**Calculated distance to the site's neighbours, change in volume per atom and substitution energy of antimony-doped crystals**

This table holds calculated distance to the site's neighbours, change in volume per atom and substitution energy for 7 antimony-doped crystals, obtained with PET-OMAD-S in UPET 0.3.1.

```
crystal   crystal structure                                                               defect  mean distance to neighbours (Å)  change in volume (%)  substitution energy (eV)
BaMg2Bi2              P-3m1                                           Sb-doped, cell of 30 atoms                             2.90                  -0.5                      -0.3
MgCu4Sn               F-43m                                           Sb-doped, cell of 24 atoms                             2.94                   0.5                       0.3
Se                       C2  Sb-doped, +2% biaxial strain in the (11-20) plane, cell of 24 atoms                             2.71                   0.8                      -0.2
ZnHg2Te3                 Cm                                           Sb-doped, cell of 24 atoms                             2.65                  -0.4                       0.9
Pt3Pb            Cu3Au type                                           Sb-doped, cell of 32 atoms                             2.84                  -0.3                      -0.3
SiGe                   Imm2                                           Sb-doped, cell of 32 atoms                             2.60                   1.7                       0.7
CoNi3Si8             I4/mmm                                           Sb-doped, cell of 24 atoms                             2.44                   4.1                       2.0
```

As a tendency, crystals with a larger distance to the site's neighbours showed a lower substitution energy. Sb-doped MgCu4Sn and Sb-doped Pt3Pb went against this. Sb-doped MgCu4Sn had the larger distance to the site's neighbours, 2.94 Å against 2.84 Å, but its substitution energy, 0.3 eV, was higher than the -0.3 eV of Sb-doped Pt3Pb. Energies were computed for neutral defects, with the pure elements as the reference for exchanged atoms.